Here the calculated volume per atom and formation energy are shown for 15 crystals that contain tantalum. The values come from rSCAN calculations carried out in VASP.

| crystal | volume per atom (Å³) | formation energy (eV/atom) |
|---|---|---|
| LaScTa2O8 (P2) | 12.80 | −3.50 |
| ScTa2AlO8 (P2) | 10.84 | −3.37 |
| MgTa2O6 (C2/m) | 12.31 | −3.09 |
| MgTaVO6 (Cm) | 11.59 | −2.89 |
| LiTaNbAgO6 (R3) | 11.64 | −2.47 |
| Ta4NbN5 (P-6m2) | 10.83 | −1.36 |
| TaNbCN (P3m1) | 11.13 | −0.86 |
| TaNbC2 (P4/mmm) | 11.24 | −0.68 |
| Ta2NbP3 (P-3m1) | 16.15 | −0.56 |
| Ta2IrW (Heusler) | 16.38 | −0.35 |
| Ta2WMo (Heusler) | 16.67 | −0.14 |
| TiTa2W (Heusler) | 17.00 | −0.01 |
| Ta4Fe4Bi3Sb (P-43m) | 18.06 | 0.14 |
| ZrTa (P-3m1) | 20.48 | 0.27 |
| TaGe2B (P3m1) | 17.15 | 0.28 |

At 20.48 Å³, the volume per atom of ZrTa is the largest in this set, while Ta4NbN5 has the smallest volume per atom, 10.83 Å³. Across most of the table, the crystals with a larger volume per atom are also the ones with a higher formation energy.

Ta4NbN5 and LaScTa2O8 are one counterexample. The volume per atom of LaScTa2O8 (12.80 Å³) is larger than that of Ta4NbN5 (10.83 Å³), but the formation energy of LaScTa2O8 (−3.50 eV/atom) is lower than that of Ta4NbN5 (−1.36 eV/atom). The 5 crystals that contain oxygen have a mean volume per atom of 11.84 Å³, against 15.51 Å³ for the rest.